### Survey of gold vacancies with respect to defect formation energy and density of states near the Fermi level

The following table contains 14 gold vacancies. For each, the defect formation energy and density of states near the Fermi level were computed with PBE in the unnamed plane-wave code.

| crystal | crystal structure | defect | defect formation energy (eV) | DOS within 0.4 eV of the Fermi level (states/eV per atom) |
|---|---|---|---|---|
| La2Au5Pd5 | P-3m1 | Au vacancy (8-fold site), cell of 35 atoms | 0.844 | 0.4 |
| NaAu2 | I4_1/amd | Au vacancy, −0.5% biaxial strain in the (001) plane, cell of 23 atoms | 0.373 | 0.3 |
| Cu5AuSn2 | Amm2 | Au vacancy, cell of 31 atoms | 0.397 | 0.3 |
| Au | hcp | Au vacancy, cell of 35 atoms | 0.443 | 0.3 |
| CuAuSnBi | P3m1 | Au vacancy, cell of 35 atoms | 0.736 | 0.4 |
| MnAu2 | I4/mmm | Au vacancy, cell of 26 atoms | 0.917 | 0.4 |
| Fe2Ni2CuAu | Pm | Au vacancy, cell of 35 atoms | 0.831 | 0.9 |
| AgAu7 | Fm-3m | Au vacancy (next to 2 Ag and 10 Au), cell of 31 atoms | 0.470 | 0.3 |
| Cd3Ni3Au2 | Pmmm | Au vacancy (next to 4 Cd and 8 Ni), cell of 31 atoms | 1.254 | 0.7 |
| Zr3Au | Pm-3n | Au vacancy, cell of 31 atoms | 2.653 | 1.1 |
| SrAu5 | P6/mmm | Au vacancy (8-fold site), cell of 53 atoms | 0.713 | 0.3 |
| Ga2InAu2 | P6_3/mmc | Au vacancy, cell of 29 atoms | 1.265 | 0.4 |
| CuAgAu3Sn3 | Pm | Au vacancy (site 2 of 3), cell of 31 atoms | 0.519 | 0.5 |
| Cu3AuSn4 | P2/m | Au vacancy, cell of 31 atoms | 0.850 | 0.4 |

Of the crystals in the table, the Au vacancy in Zr3Au has the highest defect formation energy at 2.653 eV, and the Au vacancy in NaAu2 the lowest at 0.373 eV. Crystals with a higher density of states near the Fermi level tend to have a higher defect formation energy as well, although the relation is not strict. One departure from the trend concerns the Au vacancy in Fe2Ni2CuAu and the Au vacancy in Ga2InAu2. With a density of states near the Fermi level of 0.9 states/eV per atom, the Au vacancy in Fe2Ni2CuAu lies above the Au vacancy in Ga2InAu2 at 0.4 states/eV per atom, but its defect formation energy, 0.831 eV, is lower than that of the Au vacancy in Ga2InAu2, 1.265 eV. Only neutral defects are considered, and the energies refer to exchange of atoms with the pure elements.